# Lattice parameter a and density for a set of crystals with the rock-salt structure

For 9 crystals with the rock-salt structure, the table gives the lattice parameter a and density as obtained from r2SCAN+D4 calculations carried out with VASP. The mean atomic mass is simply obtained from the formula, whereas the other values come from the calculations.

| crystal | mean atomic mass (u) | a (Å) | density (g/cm³) |
|---|---|---|---|
| LuN | 94 | 4.71 | 12.00 |
| GdBi | 183 | 6.36 | 9.45 |
| CdO | 64 | 4.71 | 8.16 |
| BaSe | 108 | 6.63 | 4.94 |
| MgO | 20 | 4.18 | 3.65 |
| NaBr | 51 | 5.89 | 3.34 |
| LiF | 13 | 3.97 | 2.75 |
| LiCl | 21 | 5.08 | 2.14 |
| KH | 20 | 5.63 | 1.50 |

The largest lattice parameter a in the table belongs to BaSe (6.63 Å), the smallest to LiF (3.97 Å). If the crystals are compared in pairs, the one with the higher mean atomic mass mostly has the larger lattice parameter a too. An exception is found in LuN and KH, where the crystal with the higher mean atomic mass, LuN (94 u against 20 u), has the smaller lattice parameter a, 4.71 Å against 5.63 Å.